A table of density, Poisson's ratio, mean nearest-neighbour distance and formation energy for crystals of space group Cm

Below are the density, Poisson's ratio, mean nearest-neighbour distance and formation energy of 7 crystals of space group Cm. None of these numbers comes from experiment. They were all calculated in the unnamed plane-wave code at the r2SCAN+rVV10 level.

| crystal | density (g/cm³) | Poisson's ratio | mean nearest-neighbour distance (Å) | formation energy (eV/atom) |
|---|---|---|---|---|
| MgSn3O4 | 5.819 | 0.2849 | 2.0743 | −1.5497 |
| W4Te3S5 | 8.409 | 0.2106 | 2.4792 | −0.6238 |
| GeSnPb6Se8 | 7.025 | 0.2817 | 2.7006 | −0.4070 |
| W4Te5S3 | 8.854 | 0.2072 | 2.5350 | −0.3902 |
| W2Te3S | 9.036 | 0.1915 | 2.5638 | −0.2767 |
| Ge7SnTe4 | 5.491 | 0.2632 | 2.5332 | 0.0192 |
| Ge3Sn5Te4 | 5.601 | 0.3001 | 2.6744 | 0.0263 |

Now compare density and Poisson's ratio. Crystals with a higher density mostly have a lower Poisson's ratio. This is a tendency, not a strict rule. The trend does not hold for every pair. Compare MgSn3O4 with Ge7SnTe4. The density of MgSn3O4 is 5.819 g/cm³, that of Ge7SnTe4 is 5.491 g/cm³. But the Poisson's ratio of MgSn3O4 is higher, at 0.2849 against 0.2632. Now group the crystals. Take the 3 that contain sulfur. Their Poisson's ratio averages 0.2031. For the rest, the average is 0.2825. For Ge3Sn5Te4 the Poisson's ratio is 0.3001. No crystal in the table goes above that. For W2Te3S it is 0.1915, and none goes below.